For 7 films with (110) faces that contain chlorine, the table gives minimum direct gap, electron affinity and ionisation energy as calculated with PBE in GPAW with local orbitals.

<table>
<tr><th>crystal</th><th>crystal structure</th><th>film</th><th>minimum direct gap (eV)</th><th>electron affinity (eV)</th><th>ionisation energy (eV)</th></tr>
<tr><td>BaCl2(110)</td><td>–</td><td>10 Å, Ba at the surface</td><td>4.8</td><td>1.4</td><td>6.2</td></tr>
<tr><td>K2BrCl(110)</td><td>P4/mmm</td><td>13.1 Å</td><td>4.5</td><td>1.6</td><td>6.1</td></tr>
<tr><td>BaSrCl4(110)</td><td>–</td><td>10 Å, Sr at the surface</td><td>4.5</td><td>1.9</td><td>6.4</td></tr>
<tr><td>NaCl(110)</td><td>rock salt</td><td>6.0 Å</td><td>3.9</td><td>2.1</td><td>6.0</td></tr>
<tr><td>BaCaCl4(110)</td><td>–</td><td>10 Å, Ca at the surface</td><td>4.3</td><td>2.2</td><td>6.5</td></tr>
<tr><td>Pb2ClOF(110)</td><td>Cmme</td><td>5.3 Å</td><td>3.0</td><td>2.3</td><td>5.3</td></tr>
<tr><td>BaPbCl4(110)</td><td>–</td><td>10 Å, Pb at the surface</td><td>3.7</td><td>3.2</td><td>6.7</td></tr>
</table>

The ionisation energy is highest for BaPbCl4(110) and lowest for Pb2ClOF(110), at 6.7 eV and 5.3 eV. Here the ionisation energy says little about the electron affinity. The mean ionisation energy is 6.5 eV among the 4 crystals that contain barium and 5.8 eV among the rest.